# Mean nearest-neighbour distance and energy above the bulk of single layers

The table lists 16 single layers. For each, it gives the mean nearest-neighbour distance and energy above the bulk. All values were calculated with rev-vdW-DF2 in Quantum ESPRESSO.

| crystal | mean nearest-neighbour distance (Å) | energy above the bulk (J/m²) |
|---|---|---|
| Bi3SbTe4S2 | 2.94 | 0.319 |
| SnSb2Te2Se2 | 2.94 | 0.398 |
| Sc4Te5Se | 2.80 | 0.340 |
| Bi2S3 | 2.79 | 0.292 |
| CdSiTe2Se | 2.78 | 0.329 |
| ScGe2SbSe5 | 2.75 | 0.380 |
| ZrSe2 | 2.69 | 0.326 |
| PdBr2 | 2.64 | 0.359 |
| Ga5InTe6 | 2.60 | 0.267 |
| Ti2PTe2 | 2.60 | 0.383 |
| SrBiS2F | 2.56 | 0.561 |
| TaWTe2S2 | 2.54 | 0.444 |
| CuBr2 | 2.42 | 0.268 |
| Fe2AsPSe6 | 2.31 | 0.342 |
| P | 2.27 | 0.307 |
| BAs | 1.95 | 0.283 |

Compare the energy above the bulk with the mean nearest-neighbour distance. No clear pattern appears.